Listed below are the elastic constant C12, lattice parameter c, linear thermal expansion coefficient at 300 K and Fermi velocity of 10 crystals of the WC type, as calculated with PBEsol in VASP.

```
crystal  C12 (GPa)  c (Å)  linear thermal expansion at 300 K (×10⁻⁶/K)  mean Fermi velocity (×10⁵ m/s)
TiSe         70.85  3.359                                          9.3                           2.210
LiPd         92.33  4.143                                         14.7                           7.491
MoSb         93.67  3.581                                          5.6                           5.311
NbAs        100.18  3.472                                          6.2                           3.386
MgPt        115.40  4.221                                         14.5                           8.055
CdPt        123.93  4.572                                         13.6                           6.791
TaP         125.72  3.316                                          5.0                           3.655
MoP         131.39  3.174                                          5.2                           6.274
WP          145.33  3.192                                          5.0                           6.872
WSi         147.24  3.503                                          4.4                           4.864
```

At the top end of the elastic constant C12 range stands WSi with 147.24 GPa. The bottom end is TiSe with 70.85 GPa. A larger linear thermal expansion coefficient at 300 K usually comes with a lower elastic constant C12 in this table, with some exceptions.

One exception is CdPt: its linear thermal expansion coefficient at 300 K is larger than that of MoSb (13.6 ×10⁻⁶/K against 5.6 ×10⁻⁶/K), yet its elastic constant C12 is higher, at 123.93 GPa against 93.67 GPa. Likewise, MgPt has a larger linear thermal expansion coefficient at 300 K than TiSe (14.5 ×10⁻⁶/K and 9.3 ×10⁻⁶/K, respectively), while its elastic constant C12 is higher than that of TiSe (115.40 GPa against 70.85 GPa). A mean elastic constant C12 of 134.15 GPa is found for the 3 crystals that contain phosphorus, and one of 106.23 GPa for all others.